**Crystals of space group P2/m that contain cobalt and their calculated lattice parameter a and density**

Calculations with PBEsol, carried out in GPAW 26.7.0, provide the lattice parameter a and density of the 9 crystals of space group P2/m that contain cobalt listed in the table below. The mean atomic mass requires no calculation. It is obtained from the formula of each crystal.

```
crystal     a (Å)  mean atomic mass (u)  density (g/cm³)
CoAgAu2Sn4   5.42                129.45             10.4
CoNi2Cu      4.31                 59.97              9.3
FeCoNiPd     4.35                 69.97              9.8
Al6CoCu4Ru   4.90                 48.01              5.9
CoNi2AuSn4   5.16                106.02              9.8
Co3AuSn4     5.22                106.08              9.9
Al2CoNi      4.17                 42.90              5.9
Co2NiAuSn4   5.18                106.05              9.9
Al5Co        4.71                 32.31              3.7
```

The lattice parameter a ranges from 4.17 Å for Al2CoNi to 5.42 Å for CoAgAu2Sn4. The lattice parameter a and the mean atomic mass tend to increase together: crystals with a larger lattice parameter a mostly show a higher mean atomic mass.

The tendency does not hold for Al6CoCu4Ru and FeCoNiPd. The lattice parameter a is 4.90 Å for Al6CoCu4Ru and 4.35 Å for FeCoNiPd, but the mean atomic mass of Al6CoCu4Ru, 48.01 u, is lower than the 69.97 u of FeCoNiPd. A mean lattice parameter a of 5.25 Å is found for the 4 crystals that contain tin, compared with 4.49 Å for the rest of the table.